**Calculated effective hole mass, band gap and effective electron mass of crystals that contain indium**

For 6 crystals that contain indium, the effective hole mass, band gap and effective electron mass were calculated with vdW-DF2. The calculations were run in SIESTA, and the results are collected in the table. The calculations were done on structures that had previously been relaxed with PBE+D3(BJ). The mean atomic mass is not a calculated result but follows from the formula.

```json
[
  {"crystal": "GaInSeS", "structure": "Cm", "hole mass (mₑ)": 0.206, "band gap (eV)": 0.69, "electron mass (mₑ)": 0.11, "mean atomic mass (u)": 73.9},
  {"crystal": "AlIn3Se4", "structure": "P3m1", "hole mass (mₑ)": 0.193, "band gap (eV)": 0.71, "electron mass (mₑ)": 0.10, "mean atomic mass (u)": 85.9},
  {"crystal": "Al2GaIn9Se12", "structure": "P31m", "hole mass (mₑ)": 0.161, "band gap (eV)": 0.54, "electron mass (mₑ)": 0.09, "mean atomic mass (u)": 87.7},
  {"crystal": "AlGa2In9Se12", "structure": "P31m", "hole mass (mₑ)": 0.128, "band gap (eV)": 0.39, "electron mass (mₑ)": 0.08, "mean atomic mass (u)": 89.5},
  {"crystal": "In3Se2S", "structure": "Cm", "hole mass (mₑ)": 0.125, "band gap (eV)": 0.37, "electron mass (mₑ)": 0.08, "mean atomic mass (u)": 89.1},
  {"crystal": "GaInSe2", "structure": "Cm", "hole mass (mₑ)": 0.118, "band gap (eV)": 0.37, "electron mass (mₑ)": 0.07, "mean atomic mass (u)": 85.6}
]
```

For GaInSeS, an effective hole mass of 0.206 mₑ is calculated, which is the largest in the table. The smallest effective hole mass is that of GaInSe2, 0.118 mₑ. In general, the effective electron mass is larger where the effective hole mass is larger.